The table below lists the maximum atomic spin moment and maximum gap near the Fermi level of 7 point defects in crystals that contain oxygen, which I calculated with r2SCAN in VASP. I did not relax the structures in this step. They had been relaxed with PBEsol beforehand.

| crystal | crystal structure | defect | max. spin moment of an atom (μB) | max. gap near the Fermi level (eV) |
|---|---|---|---|---|
| HfTiO4 | Pmn2_1 | Sc-doped, cell of 24 atoms | 0.1 | 3.8 |
| LuH3O3 | P6_3 | Ti-doped, cell of 28 atoms | 0.9 | 3.5 |
| LiAsO3 | R-3 | F-doped, cell of 40 atoms | 0.3 | 2.4 |
| MoPO5 | P4/n | Si-doped, cell of 28 atoms | 0.7 | 2.1 |
| MgZnO2 | R-3m | N-doped, +2.4% biaxial strain in the (0001) plane, cell of 28 atoms | 0.5 | 2.0 |
| SrBi2O6 | P-31m | Bi interstitial, cell of 28 atoms | 0.0 | 1.0 |
| CdSb2O6 | P-31m | Sb vacancy, cell of 26 atoms | 0.6 | 0.7 |

Within this table, the maximum gap near the Fermi level does not follow the maximum atomic spin moment in either direction. I find the largest maximum gap near the Fermi level for Sc-doped HfTiO4, 3.8 eV, and the smallest maximum gap near the Fermi level for the Sb vacancy in CdSb2O6, 0.7 eV.